All values in the table were calculated with RPBE in Elk 10.4.9 and give the density of states near the Fermi level and Fermi velocity of 9 elemental crystals. The calculations use structures previously relaxed with PBEsol.

| crystal | structure | DOS within 0.2 eV of the Fermi level (states/eV per atom) | mean Fermi velocity (×10⁵ m/s) |
|---|---|---|---|
| Cd | hcp | 0.211 | 14.5 |
| Au | fcc | 0.280 | 13.5 |
| K | fcc | 0.756 | 8.1 |
| Mo | bcc | 0.622 | 8.0 |
| Pt | fcc | 1.762 | 4.4 |
| Ti | fcc | 1.629 | 3.6 |
| Ca | P6_3/mmc | 1.284 | 3.0 |
| Pd | fcc | 2.099 | 2.9 |
| Sr | hcp | 1.380 | 2.6 |

In general, the Fermi velocity is lower for crystals whose density of states near the Fermi level is higher. Compared with Ca, Pt has the higher density of states near the Fermi level (1.762 states/eV per atom against 1.284 states/eV per atom), yet its Fermi velocity is higher, at 4.4 ×10⁵ m/s against 3.0 ×10⁵ m/s.